## Crystals that contain molybdenum: band gaps

Below are the band gaps of 14 crystals that contain molybdenum. The values come from PBE0 calculations done in VASP 6.6.1, not from measurement. All structures were first relaxed with PBE+D3(BJ) and then used as they were. Keep in mind that the mean atomic mass comes from the formula alone, not from the calculations.

| crystal | structure | mean atomic mass (u) | band gap (eV) |
|---|---|---|---|
| Mo4Te3SeS4 | P3m1 | 81.15 | 1.13 |
| Mo2Se3S | P-6m2 | 76.81 | 1.51 |
| Mo2Se3S | P-3m1 | 76.81 | 1.60 |
| WMo3Se2S6 | P3m1 | 68.50 | 1.64 |
| Mo4Te5S3 | Pm | 93.17 | 1.74 |
| WMoSe2S2 | P-6m2 | 83.64 | 1.74 |
| WMoSe2S2 | P3m1 | 83.64 | 1.82 |
| W3MoSe2S6 | P3m1 | 83.15 | 1.88 |
| MoSe2 | P6_3/mmc | 84.63 | 1.90 |
| Mo2SeS3 | P3m1 | 61.18 | 1.90 |
| W3MoTe2Se6 | Pmm2 | 114.71 | 1.92 |
| WMo3Se8 | Pmm2 | 91.95 | 1.95 |
| W3MoSe8 | Pmm2 | 106.60 | 1.96 |
| WMoSe4 | Pmmn | 99.28 | 1.98 |

- At the top of the range in band gap sits WMoSe4 with 1.98 eV, and at the bottom Mo4Te3SeS4 with 1.13 eV.
- As a rule, the mean atomic mass tends to be higher where the band gap is larger.
- Compare Mo2SeS3 and Mo4Te3SeS4: Mo2SeS3 has a larger band gap, 1.90 eV against 1.13 eV, and still its mean atomic mass of 61.18 u is lower than the 81.15 u of Mo4Te3SeS4.
- Likewise, W3MoSe2S6 has a larger band gap than Mo4Te5S3, at 1.88 eV compared with 1.74 eV, and still its mean atomic mass is lower, with 83.15 u for W3MoSe2S6 against 93.17 u for Mo4Te5S3.